The following lattice parameter a and density of 6 crystals with the cubic perovskite structure that contain sulfur were calculated with CP2K 2026.2 at the PBE level. Values of mean atomic mass come from the chemical formula rather than from the calculations.

```
crystal	mean atomic mass (u)	a (Å)	density (g/cm³)
HfPbS3	96	4.96	6.574
SrHfS3	72	4.97	4.905
VPbS3	71	4.68	5.750
TiPbS3	70	4.78	5.349
KTaS3	63	4.85	4.606
BaTiS3	56	4.84	4.131
```

The density of HfPbS3, 6.574 g/cm³, is the highest density listed, while that of BaTiS3, 4.131 g/cm³, is the lowest density. Where the mean atomic mass is higher, the density is mostly higher too. SrHfS3 and VPbS3 go against this tendency: SrHfS3 has the higher mean atomic mass (72 u against 71 u), yet its density is lower (4.905 g/cm³ against 5.750 g/cm³). The lower density of SrHfS3 compared with VPbS3 comes from looser packing, not from lighter atoms. The volume per atom is 24.53 Å³ against 20.46 Å³, which outweighs the heavier atoms of SrHfS3. The 3 crystals that contain lead have a mean density of 5.891 g/cm³, the others one of 4.547 g/cm³.